### Band gap, density and volume per atom for a set of crystals that contain boron

For 8 crystals that contain boron, the table gives band gap, density and volume per atom. The values come from MS2 calculations that I run in GPAW 26.7.0. The column with the mean atomic mass needs no calculation beyond the formula.

```
crystal          mean atomic mass (u)  band gap (eV)  density (g/cm³)  volume per atom (Å³)
BP (WC type)                    20.89            0.0             3.40                  10.2
SrB6 (Pm-3m)                    21.78            0.0             3.47                  10.4
BAsO4 (I-4)                     24.95            5.0             3.62                  11.4
GaBP2 (P-4m2)                   35.62            0.7             3.74                  15.8
GaBAs2 (P-4m2)                  57.59            0.6             5.33                  17.9
In3BP4 (P-43m)                  59.90            0.7             4.66                  21.3
GaB3Sb4 (P-43m)                 73.65            0.0             6.05                  20.2
GaBSb2 (P-4m2)                  81.01            0.0             5.91                  22.8
```

The density and the mean atomic mass mostly go together. A higher density usually comes with a higher mean atomic mass. GaBAs2 and In3BP4 go against this: GaBAs2 has the higher density (5.33 g/cm³ against 4.66 g/cm³), yet its mean atomic mass is lower, 57.59 u against 59.90 u.

Although In3BP4 has heavier atoms than GaBAs2, it is the less dense of the two. Its volume per atom is 21.3 Å³ compared with 17.9 Å³, and that outweighs the extra mass. Of the crystals in the table, 4 contain gallium. Their mean density is 5.26 g/cm³, against 3.79 g/cm³ for the others. With one element going down a group (GaBP2 3.74 g/cm³, GaBAs2 5.33 g/cm³, GaBSb2 5.91 g/cm³), the density rises step by step. Of all the crystals here, GaB3Sb4 comes out with the highest density (6.05 g/cm³), while BP has the lowest (3.40 g/cm³).